**Calculated Grüneisen parameter and effective electron mass of crystals of space group I4_1/amd that contain oxygen**

This table gives calculated Grüneisen parameter and effective electron mass for 6 crystals of space group I4_1/amd that contain oxygen. The method is PBEsol, and the program is VASP 6.6.1.

| crystal | Grüneisen parameter at 300 K | electron mass (mₑ) |
|---|---|---|
| GeO2 | 0.888 | 0.27 |
| SnSiO4 | 0.944 | 0.27 |
| MgZnO2 | 1.815 | 0.27 |
| YTaO4 | 0.618 | 0.59 |
| CaMoO4 | 0.864 | 1.14 |
| LaVO4 | 0.527 | 1.19 |

In general, the effective electron mass is smaller where the Grüneisen parameter is larger, though not in every case. CaMoO4 and YTaO4 go against the tendency. With 0.864 against 0.618, the Grüneisen parameter of CaMoO4 is larger, while its effective electron mass, 1.14 mₑ, is larger than that of YTaO4, 0.59 mₑ.